Formation energy and elastic constant C12 for a set of crystals of space group P4/mmm

For 17 crystals of space group P4/mmm, the table gives the formation energy and elastic constant C12. These are calculated values, obtained with MACE-MPA-0 in MACE 0.3.16.

```
crystal,formation energy (eV/atom),C12 (GPa)
ZrZn4Sb2P2,-0.19,51.0
Zn2Fe3Ni5,-0.11,63.1
Cs2NbSbO6,-1.87,71.3
FePd,-0.05,74.1
ScInN2,-0.80,75.9
Mn6InAuC2,-0.05,82.3
InNi2Cu,-0.06,94.4
CuPbO2,-0.86,103.8
Ti5Ni3,-0.30,108.1
Sr2TaRuO6,-2.58,108.8
Al2PtIr,-0.94,129.3
Fe4Co3Pd,-0.02,132.3
Ta5Nb2Ru7,-0.29,134.8
Ti4NiCu5,-0.04,138.0
Ta5Mo3,-0.17,167.1
Ca2ScAuO4,-2.26,167.4
Mg2ZrTiO6,-2.58,173.5
```

The elastic constant C12 spans a range from 51.0 GPa for ZrZn4Sb2P2 up to 173.5 GPa for Mg2ZrTiO6, which mark the lowest and highest values in the set. There is no clear trend linking the formation energy to the elastic constant C12 in this set. If you separate out the 3 crystals that contain titanium, their mean elastic constant C12 comes to 139.9 GPa. The remaining crystals have a mean of 104.0 GPa.

Whether a crystal in this list can be made is a separate question that such calculations do not answer, and some exist only on paper.